## Grüneisen parameter, maximum zone-centre phonon frequency without LO shift and linear thermal expansion coefficient at 300 K across a set of crystals of space group R-3c

The table lists the Grüneisen parameter, maximum zone-centre phonon frequency without LO shift and linear thermal expansion coefficient at 300 K of 8 crystals of space group R-3c, all calculated with PET-OMAD-S in UPET.

\begin{tabular}{lrrr}
\hline
crystal & Grüneisen parameter at 300 K & max. phonon at Γ, no LO shift (cm⁻¹) & linear thermal expansion at 300 K (×10⁻⁶/K) \\
\hline
GaF3 & 0.734 & 636 & 22.5 \\
ScBO3 & 1.072 & 1205 & 6.0 \\
GaBO3 & 1.291 & 1223 & 6.8 \\
In2S3 & 1.302 & 334 & 9.9 \\
Al2Se3 & 1.338 & 362 & 10.5 \\
Ga2O3 & 1.435 & 665 & 7.3 \\
Ga2S3 & 1.450 & 360 & 11.2 \\
Ga2Se3 & 1.563 & 218 & 13.5 \\
\hline
\end{tabular}

Crystals with a larger linear thermal expansion coefficient at 300 K tend to have a lower maximum zone-centre phonon frequency without LO shift, though not in every case. Take GaF3 and In2S3: the linear thermal expansion coefficient at 300 K is larger for GaF3 (22.5 ×10⁻⁶/K against 9.9 ×10⁻⁶/K), but the maximum zone-centre phonon frequency without LO shift is higher (636 cm⁻¹ against 334 cm⁻¹). The 3 crystals that contain oxygen have a mean maximum zone-centre phonon frequency without LO shift of 1031 cm⁻¹. For the others it is 382 cm⁻¹.